### Calculated formation energy and net spin moment per atom of crystals of four elements

Using VASP 6.6.1 at the PBE+U level, we obtained the formation energy and net spin moment per atom of 14 crystals of four elements, as listed below. The column of mean atomic masses follows from the composition alone and required no calculation.

| crystal | formation energy (eV/atom) | mean atomic mass (u) | net moment per atom (μB) |
|---|---|---|---|
| Ca2GdAu14Sb (P3m1) | −0.42 | 173 | 0.413 |
| GdRu2SiC (Cmcm) | −0.58 | 80 | 1.418 |
| NaCo2AgO3 (C2/c) | −1.10 | 42 | 0.000 |
| Mn7Cd4CoO16 (P-4m2) | −1.65 | 41 | 1.071 |
| NaCoW2O8 (P2/c) | −2.00 | 48 | 0.333 |
| VCoAg2F7 (Imma) | −2.27 | 42 | 0.091 |
| RbNiP3O9 (P-6c2) | −2.51 | 27 | 0.000 |
| GdCrTeO6 (P-31c) | −2.52 | 48 | 1.111 |
| YCrFeO4 (C2) | −2.61 | 37 | 0.000 |
| KMnZnF6 (Imma) | −2.81 | 30 | 0.000 |
| SrLa3Ni2O8 (Amm2) | −2.89 | 54 | 0.214 |
| Sr2MnAlO5 (Ima2) | −2.90 | 37 | 0.444 |
| NaTi3FeO8 (Cm) | −3.01 | 27 | 0.000 |
| K2Ti7V2O19 (C2/m) | −3.09 | 27 | 0.067 |

- With few exceptions, the mean atomic mass is higher where the net spin moment per atom is larger.
- Exceptions do occur. Mn7Cd4CoO16 has a larger net spin moment per atom than SrLa3Ni2O8 (1.071 μB against 0.214 μB), yet its mean atomic mass is lower (41 u against 54 u).
- Averaged over the 3 crystals that contain gadolinium, the net spin moment per atom is 0.981 μB. The remaining ones average 0.202 μB.